Below are outward shift of the neighbours, maximum shift of a host atom and defect formation energy of 13 point defects in crystals that contain nitrogen, all computed with PBEsol in the unnamed plane-wave code.

| crystal | crystal structure | defect | mean outward shift of neighbours (Å) | max. shift of a host atom (Å) | defect formation energy (eV) |
|---|---|---|---|---|---|
| ScAlN2 | Pmmm | Al vacancy, +1.6% biaxial strain in the (100) plane, cell of 63 atoms | 0.2 | 0.3 | 5.5 |
| Si2GeN4 | Pm | Si vacancy (site 2 of 4), cell of 41 atoms | 0.1 | 0.2 | 11.8 |
| Y3Al2GaIn2N8 | Cm | Y-on-In antisite (site 2 of 2), cell of 32 atoms | 0.0 | 0.2 | -3.9 |
| Sc8N5 | R-3m | Sc vacancy (site 3 of 4), cell of 51 atoms | 0.1 | 0.1 | 5.7 |
| ZrHf2Ti2N5 | C2/m | N vacancy (next to 3 Hf, 2 Ti and 1 Zr), cell of 29 atoms | 0.1 | 0.1 | 3.3 |
| YScAlGaN4 | Pm | Y-on-Sc antisite, cell of 32 atoms | 0.1 | 0.1 | 0.5 |
| SiGe5N8 | Pm | N vacancy (site 4 of 8), cell of 27 atoms | -0.1 | 0.1 | 2.7 |
| ScN | rock salt | Sc vacancy, cell of 31 atoms | 0.1 | 0.1 | 5.5 |
| Zr4BrN4Cl3 | – | Cl vacancy (site 1 of 2), sheet, cell of 35 atoms | 0.1 | 0.1 | 4.1 |
| WMoN2 | Pmc2_1 | N vacancy (next to 4 Mo and 2 W), cell of 31 atoms | 0.0 | 0.1 | 2.0 |
| NbVN2 | Pmm2 | V-on-Nb antisite, cell of 32 atoms | 0.0 | 0.0 | -0.1 |
| HfTi4N5 | R-3m | Ti-on-Hf antisite, cell of 40 atoms | 0.0 | 0.0 | -0.3 |
| MgZnSi2N4 | Pc | Zn-on-Mg antisite, cell of 32 atoms | 0.0 | 0.0 | 1.6 |

The highest defect formation energy belongs to the Si vacancy in Si2GeN4 (11.8 eV), the lowest to the Y-on-In antisite in Y3Al2GaIn2N8 (-3.9 eV). A larger outward shift of the neighbours tends to go with a higher defect formation energy. Compare the Y-on-In antisite in Y3Al2GaIn2N8 with the N vacancy in SiGe5N8. With 0.0 Å, the Y-on-In antisite in Y3Al2GaIn2N8 has the larger outward shift of the neighbours (against -0.1 Å), yet its defect formation energy of -3.9 eV is lower than the 2.7 eV of the N vacancy in SiGe5N8.

All defects are neutral, with energies referring to atoms exchanged with the pure elements.